Listed: change in volume per atom and distance to the site's neighbours of 8 point defects in crystals that contain sulfur. All values were calculated with CHGNet 0.3.0 in the chgnet package.

```json
[
  {"crystal": "Zn3SeS2", "crystal structure": "Cm", "defect": "12.5% Sb", "change in volume (%)": 2.8, "mean distance to neighbours (Å)": 2.556},
  {"crystal": "PdS", "crystal structure": "P4_2/m", "defect": "In-doped, cell of 32 atoms", "change in volume (%)": 2.4, "mean distance to neighbours (Å)": 2.612},
  {"crystal": "Zn3HgS4", "crystal structure": "P3m1", "defect": "6.25% Br, +0.75% biaxial strain in the (0001) plane", "change in volume (%)": 2.2, "mean distance to neighbours (Å)": 2.833},
  {"crystal": "Ag2SO3", "crystal structure": "P2_1/c", "defect": "Ga-doped, cell of 48 atoms", "change in volume (%)": 1.6, "mean distance to neighbours (Å)": 1.814},
  {"crystal": "Ba2TeS", "crystal structure": "R-3m", "defect": "14.3% As, −0.75% biaxial strain in the (0001) plane", "change in volume (%)": 1.1, "mean distance to neighbours (Å)": 3.304},
  {"crystal": "LuS", "crystal structure": "rock salt", "defect": "Y-doped, cell of 32 atoms", "change in volume (%)": 0.8, "mean distance to neighbours (Å)": 2.744},
  {"crystal": "MnGa2S4", "crystal structure": "I-4", "defect": "25% Zn", "change in volume (%)": 0.4, "mean distance to neighbours (Å)": 2.356},
  {"crystal": "MnCd3S4", "crystal structure": "I-42m", "defect": "Ga-doped, cell of 32 atoms", "change in volume (%)": -1.3, "mean distance to neighbours (Å)": 2.348}
]
```

Distance to the site's neighbours: maximum for Ba2TeS with 14.3% As (3.304 Å), minimum for Ga-doped Ag2SO3 (1.814 Å). In this set, the distance to the site's neighbours and the change in volume per atom appear unrelated. MnGa2S4 with 25% Zn and Ga-doped MnCd3S4 have nearly the same distance to the site's neighbours (2.356 Å and 2.348 Å) but clearly different changes in volume per atom (0.4 % and −1.3 %).